# A table of crystals that contain sulfur with their isotopically pure lattice thermal conductivity at 300 K and density

We calculated the isotopically pure lattice thermal conductivity at 300 K and density of 10 crystals that contain sulfur with PET-OMat-S in UPET, and the table collects the results.

| crystal | structure | lattice thermal conductivity at 300 K, single isotopes (W/(m K)) | density (g/cm³) |
|---|---|---|---|
| FeS2 | Pa-3 | 48.0 | 5.1 |
| MgZn2S3 | Cmc2_1 | 13.0 | 3.3 |
| SrS | rock salt | 11.0 | 3.6 |
| MgCdSeS | P3m1 | 9.9 | 3.9 |
| Zn2BeSeS2 | P3m1 | 7.9 | 4.0 |
| Zn3HgS4 | P-43m | 4.8 | 5.0 |
| ZrHf3S8 | P2/m | 2.6 | 5.5 |
| CuSbS2 | Pnma | 2.5 | 4.9 |
| BeHg2S3 | Imm2 | 1.4 | 6.4 |
| ZnHg3S4 | P-43m | 1.0 | 6.6 |

Of all entries, FeS2 has the highest isotopically pure lattice thermal conductivity at 300 K (48.0 W/(m K)) and ZnHg3S4 has the lowest (1.0 W/(m K)). Comparing any two crystals, the one with the higher density usually has the lower isotopically pure lattice thermal conductivity at 300 K. FeS2 and MgCdSeS go against this tendency: FeS2 has the higher density (5.1 g/cm³ against 3.9 g/cm³), yet its isotopically pure lattice thermal conductivity at 300 K, 48.0 W/(m K), is higher than that of MgCdSeS, 9.9 W/(m K). FeS2 and Zn3HgS4 have nearly the same density, 5.1 g/cm³ and 5.0 g/cm³, but clearly different isotopically pure lattice thermal conductivities at 300 K, 48.0 W/(m K) and 4.8 W/(m K).